**Volume per atom and band gap of selected crystals of four elements**

The table lists the volume per atom and band gap of 15 crystals of four elements, calculated with AM05 in SIESTA.

\begin{tabular}{lrrr}
\hline
crystal & structure & volume per atom (Å³) & band gap (eV) \\
\hline
Ga4InSb4As & R3m & 29.3 & 0.000 \\
Ga3InSb2As2 & P3m1 & 27.6 & 0.000 \\
Ag2SnBr4Cl2 & I4/mmm & 27.3 & 1.070 \\
Mg3Cd4Se5S2 & R3m & 26.9 & 1.083 \\
Ge4Te2SeS & C2/m & 23.4 & 0.228 \\
Sr2SeSO2 & R3m & 21.8 & 0.544 \\
NbPb2BiO6 & Amm2 & 17.3 & 1.688 \\
TiVSi2Ge2 & F222 & 14.0 & 0.000 \\
Ba2TiNbO6 & Fm-3m & 13.1 & 0.000 \\
K2TaSbO6 & Fm-3m & 12.8 & 1.908 \\
La2CdSiO6 & R-3 & 12.3 & 3.719 \\
SrTi2PbO6 & P4/mmm & 12.1 & 1.856 \\
Sc2AlInN4 & I-4m2 & 11.0 & 1.378 \\
Mg2HfGeO6 & R3 & 10.7 & 3.912 \\
ZrSi2GeO8 & Cmm2 & 9.5 & 2.078 \\
\hline
\end{tabular}

- The extremes of volume per atom are Ga4InSb4As with 29.3 Å³ and ZrSi2GeO8 with 9.5 Å³.
- The volume per atom tends to fall as the band gap rises.
- Mg3Cd4Se5S2 and Ba2TiNbO6 go against this: Mg3Cd4Se5S2 has the larger band gap (1.083 eV against 0.000 eV), yet its volume per atom is larger (26.9 Å³ against 13.1 Å³).
- The mean volume per atom is 13.7 Å³ over the 8 crystals that contain oxygen and 22.8 Å³ over the remainder.

Band gaps calculated with AM05 are usually smaller than measured ones.